For 9 crystals that contain oxygen, minimum direct gap, effective electron mass and effective hole mass were calculated with PBEsol, using CP2K. Atomic positions and cells were first relaxed with r2SCAN. Mean atomic masses come from the formulas, not from the calculations.

```
crystal    structure  minimum direct gap (eV)  electron mass (mₑ)  hole mass (mₑ)  mean atomic mass (u)
LuYTaNbO8         P2                    3.728                3.61             1.7                  55.5
ZrO2        fluorite                    3.754                0.78             0.7                  41.1
LuYIn2O6        Imm2                    2.008                0.35             1.3                  59.0
LaLuO3          R-3c                    3.671                0.52             0.9                  72.4
YNbO4           P2/c                    3.723                1.81             1.7                  41.0
SnCO4           P321                    1.004                0.31             0.6                  32.5
ScZn3InO6        R3m                    1.000                0.25             1.5                  41.1
Zr3HfO8           P1                    4.045                1.79             1.8                  48.3
HfTiPb2O6      Fm-3m                    2.395                0.77             0.4                  73.7
```

Effective electron mass ranges from 0.25 mₑ for ScZn3InO6 to 3.61 mₑ for LuYTaNbO8. A larger effective electron mass is mostly found in crystals whose minimum direct gap is larger. ZrO2 does not fit this trend. Its minimum direct gap is larger than that of YNbO4 (3.754 eV against 3.723 eV), yet its effective electron mass is smaller (0.78 mₑ against 1.81 mₑ).